The table below gives the minimum direct gap and ionisation energy of 14 films with (110) faces, calculated with HSE06@PBE in GPAW. The geometries were taken from an earlier relaxation with PBEsol.

| crystal | crystal structure | film | minimum direct gap (eV) | ionisation energy (eV) |
|---|---|---|---|---|
| SiO2(110) | C222_1 | 4.3 Å | 7.4 | 9.731 |
| Cs2SnCl6(110) | Fm-3m | 7.3 Å | 4.3 | 8.216 |
| HfSnS4(110) | – | 8 Å, S at the surface | 1.8 | 6.750 |
| NaAgCl2(110) | P4/mmm | 5.5 Å | 4.4 | 6.478 |
| CsCl(110) | CsCl type | 17.3 Å | 5.7 | 6.434 |
| ZrHfO4(110) | I4_1/a | 5.4 Å | 4.8 | 6.423 |
| MgSiN2(110) | I-42d | 8.1 Å | 4.0 | 6.245 |
| MgO(110) | – | 10 Å, Mg at the surface | 3.7 | 5.976 |
| TlI(110) | – | 15 Å, Tl at the surface | 2.2 | 5.741 |
| CdTe(110) | – | 9 Å, Te at the surface | 2.2 | 5.679 |
| GaAs(110) | zinc blende | 4.0 Å | 2.4 | 5.592 |
| AlGa2Sb3(110) | C222_1 | 11.6 Å | 0.9 | 4.753 |
| Rb2Se3(110) | Cmc2_1 | 18.7 Å | 1.6 | 4.528 |
| CsKS(110) | half-Heusler | 13.7 Å | 2.7 | 3.942 |

The largest minimum direct gap in the table belongs to SiO2(110), at 7.4 eV, and the smallest to AlGa2Sb3(110), at 0.9 eV. There is a general tendency for a higher ionisation energy to be accompanied by a larger minimum direct gap. One departure from the tendency involves HfSnS4(110) and MgO(110). Although HfSnS4(110) has the higher ionisation energy of the two, at 6.750 eV against 5.976 eV, its minimum direct gap of 1.8 eV is smaller than the 3.7 eV of MgO(110).